Computed elastic constant C12, effective electron mass and effective hole mass for a set of crystals that contain aluminium

Listed below are 16 crystals that contain aluminium together with their elastic constant C12, effective electron mass and effective hole mass, as calculated with PBEsol in VASP 6.6.1.

| crystal | structure | C12 (GPa) | electron mass (mₑ) | hole mass (mₑ) |
|---|---|---|---|---|
| Al2MoO6 | P-31m | 143 | 1.642 | 0.77 |
| ScAlO3 | R3m | 154 | 1.504 | 0.87 |
| CaLaAlO4 | I4mm | 94 | 0.631 | 1.40 |
| ScAl2BiO6 | R3 | 148 | 0.587 | 1.51 |
| Al2O3 | R-3 | 128 | 0.388 | 1.99 |
| Al2BAs2P | I-4m2 | 32 | 0.368 | 0.26 |
| Al2BSbP2 | P3m1 | 50 | 0.353 | 0.27 |
| AlGaIn2O6 | R-3 | 156 | 0.227 | 1.43 |
| Al5GaP2N4 | P31m | 93 | 0.211 | 0.59 |
| Ga3AlN4 | P-43m | 150 | 0.209 | 0.47 |
| AlP | Pa-3 | 54 | 0.207 | 0.30 |
| AlSb | wurtzite | 37 | 0.148 | 0.21 |
| AlCuSe2 | I-42d | 60 | 0.112 | 0.31 |
| AlGaAg2Se4 | I-4 | 54 | 0.085 | 0.22 |
| GaAlAs2 | P-4m2 | 27 | 0.071 | 0.16 |
| AlIn2As2P | I-4m2 | 29 | 0.048 | 0.11 |

There is a general tendency for the effective hole mass to be larger where the elastic constant C12 is higher. The tendency breaks down for ScAlO3 and Al2O3: ScAlO3 has the higher elastic constant C12 of the two (154 GPa against 128 GPa), yet its effective hole mass (0.87 mₑ) is smaller than that of Al2O3 (1.99 mₑ). For Ga3AlN4 and CaLaAlO4, the elastic constant C12 values are 150 GPa and 94 GPa, respectively, so Ga3AlN4 has the higher elastic constant C12. Its effective hole mass of 0.47 mₑ is nevertheless smaller than the 1.40 mₑ of CaLaAlO4, which again goes against the tendency. The elastic constant C12 spans a range from 27 GPa for GaAlAs2 to 156 GPa for AlGaIn2O6.